The following table reports calculated static permittivity, formation energy and electronic permittivity for 10 crystals of space group C2/c that contain oxygen. The calculations were made with PBEsol, and VASP was used throughout.

```
crystal  static relative permittivity  formation energy (eV/atom)  electronic relative permittivity
Li2CO3                           5.45                      −1.976                             2.452
Al2O3                            6.56                      −2.996                             2.721
MgSiO3                           6.78                      −2.913                             2.824
NaMgBO3                          8.24                      −2.482                             2.745
YTaO4                           19.06                      −3.368                             4.735
LuTaO4                          19.63                      −3.313                             4.852
YNbO4                           20.47                      −3.302                             4.925
SbO2                            20.81                      −1.488                             5.429
Li2HfO3                         24.29                      −2.913                             3.994
Li2TiO3                        103.85                      −2.740                             5.309
```

The values of formation energy lie between −3.368 eV/atom, found for YTaO4, and −1.488 eV/atom, found for SbO2. The values of the formation energy and those of the electronic permittivity vary independently of one another, as far as this table shows.